## Table: distance to the site's neighbours, maximum atomic spin moment and density of states near the Fermi level, point defects in crystals that contain rhodium

The table lists distance to the site's neighbours, maximum atomic spin moment and density of states near the Fermi level for 6 point defects in crystals that contain rhodium, all calculated with PBEsol in Quantum ESPRESSO.

\begin{tabular}{lrrrrr}
\hline
crystal & crystal structure & defect & mean distance to neighbours (Å) & max. spin moment of an atom (μB) & DOS within 0.4 eV of the Fermi level (states/eV per atom) \\
\hline
RhIrO4 & Cmmm & Fe-doped, cell of 24 atoms & 1.9013 & 0.949 & 0.51 \\
PtRhRu2 & P3m1 & 25\% Co & 2.6294 & 1.740 & 1.23 \\
CoRh & WC type & 12.5\% Ni, +2\% biaxial strain in the (0001) plane & 2.6196 & 2.033 & 1.17 \\
MnRhAs & P-62m & 16.7\% Cu & 2.4286 & 3.225 & 0.55 \\
Rh & fcc & 6.25\% Fe & 2.6559 & 2.776 & 1.29 \\
Al4CuRh & I422 & Mn-doped, cell of 24 atoms & 2.5208 & 1.773 & 0.44 \\
\hline
\end{tabular}

- The distance to the site's neighbours broadly follows the density of states near the Fermi level: a higher density of states near the Fermi level usually comes with a larger distance to the site's neighbours.
- The trend fails for Fe-doped RhIrO4 and Mn-doped Al4CuRh. Although the density of states near the Fermi level of Fe-doped RhIrO4 is higher (0.51 states/eV per atom, against 0.44 states/eV per atom), its distance to the site's neighbours is smaller, at 1.9013 Å against 2.5208 Å.
- Range of distance to the site's neighbours: from 1.9013 Å for Fe-doped RhIrO4 up to 2.6559 Å for Rh with 6.25% Fe.